Overview of the minimum direct gap and volume per atom of crystals that contain niobium

I computed the minimum direct gap and volume per atom of 16 crystals that contain niobium at the r2SCAN+rVV10 level with VASP 6.6.1, and the table below summarizes the values. Note on the mean atomic mass: it follows from the formula and does not depend on the calculations.

| crystal | structure | mean atomic mass (u) | minimum direct gap (eV) | volume per atom (Å³) |
|---|---|---|---|---|
| Li3NbO4 | I-43m | 22.22 | 4.42 | 9.13 |
| ScNbF8 | Amm2 | 28.98 | 4.26 | 11.58 |
| NbAlO4 | P-4m2 | 30.65 | 2.49 | 9.90 |
| NaNbO3 | R3m | 32.78 | 3.80 | 12.34 |
| KNbO3 | cubic perovskite | 36.00 | 2.63 | 12.68 |
| Li2TaNbO6 | C2 | 38.37 | 4.09 | 11.62 |
| Na2TaNbO6 | C2 | 41.58 | 4.40 | 13.21 |
| K2TaNbO6 | C2 | 44.80 | 4.29 | 15.60 |
| RbNbO3 | cubic perovskite | 45.27 | 2.38 | 13.10 |
| NbGaC2 | R3m | 46.66 | 1.62 | 13.40 |
| NbN | I4_1md | 53.46 | 0.84 | 10.82 |
| NbCoSi | half-Heusler | 59.97 | 1.46 | 14.53 |
| NbSn2BiO6 | R3 | 63.53 | 2.57 | 17.53 |
| NbBiC2 | R3m | 81.48 | 1.35 | 19.29 |
| NbFeSb | half-Heusler | 90.17 | 1.42 | 17.21 |
| NbFeBi | half-Heusler | 119.24 | 1.54 | 18.28 |

The minimum direct gap ranges from 0.84 eV for NbN to 4.42 eV for Li3NbO4. As a rule, though with some exceptions, I find a smaller minimum direct gap for crystals whose mean atomic mass is higher. This does not hold for K2TaNbO6 and NbAlO4. Although the mean atomic mass of K2TaNbO6 is higher (44.80 u compared with 30.65 u), its minimum direct gap of 4.29 eV is larger than the 2.49 eV of NbAlO4. Although their mean atomic masses are almost equal, at 44.80 u for K2TaNbO6 and 45.27 u for RbNbO3, the minimum direct gap differs clearly: 4.29 eV against 2.38 eV.